## Results for single layers that contain selenium, minimum direct gap and mean nearest-neighbour distance

For 10 single layers that contain selenium, the minimum direct gap and mean nearest-neighbour distance were computed with PBE in CP2K 2026.2. The table shows them.

```
crystal     minimum direct gap (eV)  mean nearest-neighbour distance (Å)
NbGaSe2S2                      0.19                                2.408
ZrPtSeS3                       1.27                                2.457
ZnPt3Se4                       0.27                                2.475
HfPtSe4                        0.78                                2.592
HfTiSe4                        0.15                                2.608
Hf2Se3S                        0.79                                2.610
ScInSe3                        0.71                                2.615
GeSnSe2                        1.24                                2.638
Sn3Se2S4                       1.02                                2.649
ZrSn3Se4S4                     0.69                                2.654
```

For this set, the minimum direct gap and the mean nearest-neighbour distance appear unrelated. The minimum direct gap ranges from 0.15 eV for HfTiSe4 to 1.27 eV for ZrPtSeS3. Split the table by whether the crystals contain tin: the 3 that do average 0.98 eV in minimum direct gap, the others 0.59 eV.